## Results for crystals that contain selenium: formation energy, volume per atom, density of states near the Fermi level and density

Listed here are the formation energy, volume per atom, density of states near the Fermi level and density of 11 crystals that contain selenium. Each value was computed with r2SCAN+D3(BJ) in VASP.

```
crystal       structure  formation energy (eV/atom)  volume per atom (Å³)  DOS within 0.2 eV of the Fermi level (states/eV per atom)  density (g/cm³)
ReTeSe           P6_3mc                        0.04                23.353                                                       0.86             9.31
TaMoSe4              Cm                       -0.83                21.125                                                       0.50             7.77
NbPtSe2S2          P3m1                       -0.76                20.590                                                       0.40             6.86
HfSnTe2Se2           Pm                       -0.74                29.506                                                       0.18             6.66
SnTeSe           P2_1/m                       -0.26                29.500                                                       0.14             6.10
Ga2TeSe2           R-3m                       -0.41                23.479                                                       0.26             6.01
CuSe           wurtzite                       -0.14                19.708                                                       0.72             6.00
CuSe        zinc blende                       -0.16                19.772                                                       0.78             5.98
GaAgSeS             R3m                       -0.15                20.259                                                       0.38             5.91
ZrSnSe4            P2/m                       -0.95                26.069                                                       0.16             5.58
CdSnTeSe          P-6m2                       -0.16                36.152                                                       0.16             5.03
```

A larger volume per atom goes with a lower density of states near the Fermi level in most cases here. Compare ReTeSe and GaAgSeS. The volume per atom is larger for ReTeSe (23.353 Å³) than for GaAgSeS (20.259 Å³). The density of states near the Fermi level is higher for ReTeSe (0.86 states/eV per atom) than for GaAgSeS (0.38 states/eV per atom).

The mean density of states near the Fermi level is 0.16 states/eV per atom for the 4 crystals that contain tin and 0.56 states/eV per atom for the rest. ReTeSe has the highest density of states near the Fermi level in the table, 0.86 states/eV per atom. SnTeSe has the lowest density of states near the Fermi level, 0.14 states/eV per atom. The volume per atom of ReTeSe (23.353 Å³) is close to that of Ga2TeSe2 (23.479 Å³). The density of states near the Fermi level, though, is 0.86 states/eV per atom for ReTeSe and 0.26 states/eV per atom for Ga2TeSe2. Some of these crystals exist only on paper. Calculations of this kind do not show which ones can be made.